# Density of states near the Fermi level, formation energy and density of crystals of space group P4/mmm

The following table contains calculated values of density of states near the Fermi level, formation energy and density for 9 crystals of space group P4/mmm. The calculations were carried out in VASP with r2SCAN.

| crystal | DOS within 0.2 eV of the Fermi level (states/eV per atom) | formation energy (eV/atom) | density (g/cm³) |
|---|---|---|---|
| Ba2TaRuO6 | 0.20 | -2.7519 | 8.1 |
| K2TiWO6 | 0.08 | -2.6055 | 5.5 |
| WGeO4 | 0.55 | -1.5353 | 9.2 |
| Al4CoPtRu2 | 0.35 | -0.8103 | 9.0 |
| Ru3WSi2 | 0.33 | -0.4602 | 11.5 |
| NaCu4Se3 | 0.37 | -0.3900 | 5.8 |
| TiTaAl5Mo | 0.53 | -0.2957 | 6.1 |
| AlGeAsSe | 0.18 | -0.2063 | 5.3 |
| InAgPt6 | 0.86 | -0.1993 | 18.1 |

The density of states near the Fermi level ranges from 0.08 states/eV per atom for K2TiWO6 to 0.86 states/eV per atom for InAgPt6. As a rule, crystals with a higher density are seen to have a higher density of states near the Fermi level as well, although there are exceptions. The trend does not hold everywhere. Compared with TiTaAl5Mo, Ru3WSi2 has a higher density (11.5 g/cm³ against 6.1 g/cm³), but its density of states near the Fermi level is lower (0.33 states/eV per atom against 0.53 states/eV per atom). A further exception is found for Ba2TaRuO6 and NaCu4Se3. The higher density is held by Ba2TaRuO6 (8.1 g/cm³ against 5.8 g/cm³), yet its density of states near the Fermi level is lower: 0.20 states/eV per atom compared with 0.37 states/eV per atom for NaCu4Se3.